In the following table I have gathered the bulk modulus and mean nearest-neighbour distance of 7 crystals that contain gallium, which were obtained from LDA calculations carried out in CP2K 2026.2. The mean atomic mass is included for comparison, and it is obtained from the chemical formula rather than from the calculations.

```
crystal     structure  bulk modulus (GPa)  mean atomic mass (u)  mean nearest-neighbour distance (Å)
GaInCu2Se4      I-42m                72.5                 78.44                               2.4071
AlGa2InSb4        R3m                51.5                 96.04                               2.6463
GaIn2BiP2        P3m1                60.9                 95.05                               2.4924
Ga2SeS          P-3m1                35.3                 62.62                               2.3784
GaTe            P-6m2                27.6                 98.66                               2.5286
Al3Ga2InP6       P31m                86.0                 43.42                               2.3578
Cr3GaP          Pm-3m               117.3                 51.34                               2.2688
```

In most cases, the crystals with a higher bulk modulus are the ones whose mean atomic mass is lower, so the two properties tend to change in opposite directions. Not all crystals fit this pattern, as the case of GaIn2BiP2 and Ga2SeS shows: the bulk modulus of GaIn2BiP2 is higher (60.9 GPa against 35.3 GPa), while its mean atomic mass is higher (95.05 u against 62.62 u). The two ends of the range of bulk modulus are Cr3GaP, with the highest bulk modulus of 117.3 GPa, and GaTe, with the lowest bulk modulus of 27.6 GPa. A mean bulk modulus of 88.1 GPa is found for the 3 crystals that contain phosphorus, against 46.7 GPa for all the others.